**Formation energy, density and volume per atom for a set of crystals of space group Cm**

For 16 crystals of space group Cm, the formation energy, density and volume per atom below were calculated with PBE in VASP.

```
crystal        formation energy (eV/atom)  density (g/cm³)  volume per atom (Å³)
ZnCd6Te6Se                         -0.476              5.5                34.260
Ag2Bi2Te3S3                        -0.026              5.9                31.092
Al2Ga2InSb4As                      -0.175              4.8                29.930
Al2GaBSb4                           0.070              4.8                26.949
Mg6Se5S                            -1.279              3.0                26.211
Na4GeCS6                           -0.618              2.1                24.339
Ga7InAs3P5                         -0.361              4.5                22.565
Al4Ga3InAs2P6                      -0.457              3.6                22.173
Hf3W4Si5                           -0.086             11.6                16.768
RbLaZrHfO6                         -3.242              6.8                14.470
ScIn3O6                            -1.985              6.0                13.414
Mg3Zn2CdO6                         -1.962              4.4                12.990
Zr3Hf3CN5                          -1.573             10.2                12.070
Zn3BeO4                            -1.676              5.1                10.912
MgZnH3F                            -0.693              3.0                10.188
ScAl3O6                            -3.039              3.7                 9.930
```

As a tendency, the volume per atom is larger where the formation energy is higher. The tendency does not hold for MgZnH3F against RbLaZrHfO6. With a formation energy of -0.693 eV/atom against -3.242 eV/atom, MgZnH3F still has a volume per atom of 10.188 Å³, which is smaller than the 14.470 Å³ of RbLaZrHfO6. At 34.260 Å³, the volume per atom of ZnCd6Te6Se is the largest. At 9.930 Å³, that of ScAl3O6 is the smallest. The mean volume per atom is 12.343 Å³ among the 5 crystals that contain oxygen and 23.322 Å³ among the rest.